Density of states near the Fermi level, density, minimum optical phonon frequency and mean nearest-neighbour distance in a set of crystals that contain lithium

The following table covers 18 crystals that contain lithium. Their density of states near the Fermi level, density, minimum optical phonon frequency and mean nearest-neighbour distance are not measured values but results of LDA calculations that I carried out with GPAW 26.7.0.

<table>
<tr><th>crystal</th><th>structure</th><th>DOS within 0.2 eV of the Fermi level (states/eV per atom)</th><th>density (g/cm³)</th><th>min. optical phonon at Γ (cm⁻¹)</th><th>mean nearest-neighbour distance (Å)</th></tr>
<tr><td>Li2H</td><td>CdI2 type</td><td>0.2</td><td>0.75</td><td>218</td><td>1.98</td></tr>
<tr><td>RbLi4La</td><td>P6/mmm</td><td>0.9</td><td>2.11</td><td>41</td><td>3.22</td></tr>
<tr><td>Li2AlAg</td><td>F-43m</td><td>0.3</td><td>4.25</td><td>190</td><td>2.66</td></tr>
<tr><td>Li2AlAg</td><td>Heusler</td><td>0.3</td><td>4.35</td><td>142</td><td>2.64</td></tr>
<tr><td>LiAl2Pd</td><td>Heusler</td><td>0.2</td><td>5.15</td><td>201</td><td>2.60</td></tr>
<tr><td>LiAl2Rh</td><td>Heusler</td><td>0.4</td><td>5.18</td><td>215</td><td>2.57</td></tr>
<tr><td>Li2InCd</td><td>F-43m</td><td>0.2</td><td>5.74</td><td>131</td><td>2.83</td></tr>
<tr><td>Li2AgSn</td><td>Heusler</td><td>0.3</td><td>6.33</td><td>87</td><td>2.74</td></tr>
<tr><td>LiTlGe</td><td>half-Heusler</td><td>0.1</td><td>7.42</td><td>153</td><td>2.74</td></tr>
<tr><td>LiGa2Pd</td><td>Heusler</td><td>0.2</td><td>7.69</td><td>151</td><td>2.61</td></tr>
<tr><td>LiAl2Pt</td><td>Heusler</td><td>0.2</td><td>7.88</td><td>198</td><td>2.60</td></tr>
<tr><td>LiAl2Ir</td><td>Heusler</td><td>0.4</td><td>7.97</td><td>213</td><td>2.58</td></tr>
<tr><td>LiBi</td><td>P4/mmm</td><td>0.3</td><td>7.99</td><td>186</td><td>3.12</td></tr>
<tr><td>Li2AuAs</td><td>Heusler</td><td>0.3</td><td>8.36</td><td>91</td><td>2.64</td></tr>
<tr><td>Li2AuSn</td><td>F-43m</td><td>0.2</td><td>8.48</td><td>122</td><td>2.76</td></tr>
<tr><td>LiPtSi</td><td>half-Heusler</td><td>0.4</td><td>8.53</td><td>267</td><td>2.44</td></tr>
<tr><td>LiIn2Pd</td><td>Heusler</td><td>0.2</td><td>8.56</td><td>130</td><td>2.79</td></tr>
<tr><td>LiZnPtSn</td><td>F-43m</td><td>0.3</td><td>10.58</td><td>123</td><td>2.70</td></tr>
</table>

Of the crystals in the table, LiPtSi has the highest minimum optical phonon frequency (267 cm⁻¹) and RbLi4La the lowest (41 cm⁻¹). Where one crystal has a higher minimum optical phonon frequency than another, its mean nearest-neighbour distance is in most cases smaller. LiBi does not fit this tendency: its minimum optical phonon frequency is higher than that of Li2AuAs (186 cm⁻¹ against 91 cm⁻¹), yet its mean nearest-neighbour distance is larger (3.12 Å against 2.64 Å). Li2H and LiAl2Rh are almost alike in minimum optical phonon frequency, at 218 cm⁻¹ and 215 cm⁻¹, while their mean nearest-neighbour distance differs clearly, being 1.98 Å for Li2H and 2.57 Å for LiAl2Rh.